**Calculated elastic constant C12, minimum optical phonon frequency and shear modulus of crystals that contain tantalum**

For 15 crystals that contain tantalum, the elastic constant C12, minimum optical phonon frequency and shear modulus were calculated with MACE-MPA-0, using MACE 0.3.16, and the results are collected in the table. The mean atomic mass in the table is not a calculated result but follows directly from the formula.

```
crystal        structure  C12 (GPa)  mean atomic mass (u)  min. optical phonon at Γ (cm⁻¹)  shear modulus (GPa)
NaLiTa2O6            R32      55.97                    49                           -144.9                   86
Ba2ScTaO6         P4/mmm      90.58                    60                           -106.8                   91
Ta4BrN              P4mm      51.09                   136                             31.6                   24
TaAlCo4            F-43m     173.03                    74                             32.8                   77
Ta2Ag          CdI2 type      91.86                   157                             44.4                   36
HfTa2NbAl2Co6       P3m1     121.60                    87                             49.8                   67
Li2ScTaIr4          R-3m     131.68                   126                             73.7                   79
TaB2            P6_3/mmc     149.40                    68                             80.2                  236
ZrTa2N3           I4/mmm     346.93                    83                             85.1                  109
TaPdSi             P-62m     138.72                   105                             85.3                   88
TaMnFe4            P-6m2     101.33                    77                             86.9                   82
Ta2Al3Cu            R-3m     113.15                    84                             87.4                  102
TaCr2W2           I4/mmm     202.63                   131                             89.7                   95
ZrTaN2             P-3m1     189.09                    75                             94.6                  121
TaNb5C6              P-6     216.39                    60                             97.6                   80
```

Crystals with a higher elastic constant C12 tend to have a higher minimum optical phonon frequency as well. The tendency does not hold for TaAlCo4 compared with TaMnFe4. With 173.03 GPa its elastic constant C12 is higher than the 101.33 GPa of TaMnFe4, while its minimum optical phonon frequency of 32.8 cm⁻¹ is lower than 86.9 cm⁻¹. Another case of this kind involves TaB2 and Ta2Al3Cu. Although TaB2 has the higher elastic constant C12 of the two, 149.40 GPa compared with 113.15 GPa, its minimum optical phonon frequency of 80.2 cm⁻¹ is lower than the value of 87.4 cm⁻¹ found for Ta2Al3Cu. The minimum optical phonon frequency spans from -144.9 cm⁻¹ for NaLiTa2O6 to 97.6 cm⁻¹ for TaNb5C6.

The phonon frequencies are listed in the table below, and any negative entry is to be read as an imaginary frequency. Where such an entry appears, the structure is not stable in the form given.